The table below lists the calculated mean nearest-neighbour distance and in-plane Young's modulus of 9 single layers that contain tellurium. All values were obtained with MACE-MPA-0 in MACE 0.3.16.

<table>
<tr><th>crystal</th><th>mean nearest-neighbour distance (Å)</th><th>in-plane Young's modulus (N/m)</th></tr>
<tr><td>ScSnSbTe4</td><td>3.01</td><td>60.50</td></tr>
<tr><td>SbAsTeSe2</td><td>2.80</td><td>34.41</td></tr>
<tr><td>TiTe2</td><td>2.78</td><td>45.42</td></tr>
<tr><td>HfSnTe2SeS</td><td>2.72</td><td>36.87</td></tr>
<tr><td>HfNbTe2SeS</td><td>2.65</td><td>47.97</td></tr>
<tr><td>PdTe2</td><td>2.63</td><td>34.21</td></tr>
<tr><td>HfTiTe2SeS</td><td>2.62</td><td>49.27</td></tr>
<tr><td>Al6Te3Se2S</td><td>2.52</td><td>49.16</td></tr>
<tr><td>Al3GaTeSeS2</td><td>2.43</td><td>50.49</td></tr>
</table>

Across these crystals, knowing the in-plane Young's modulus says little about the mean nearest-neighbour distance.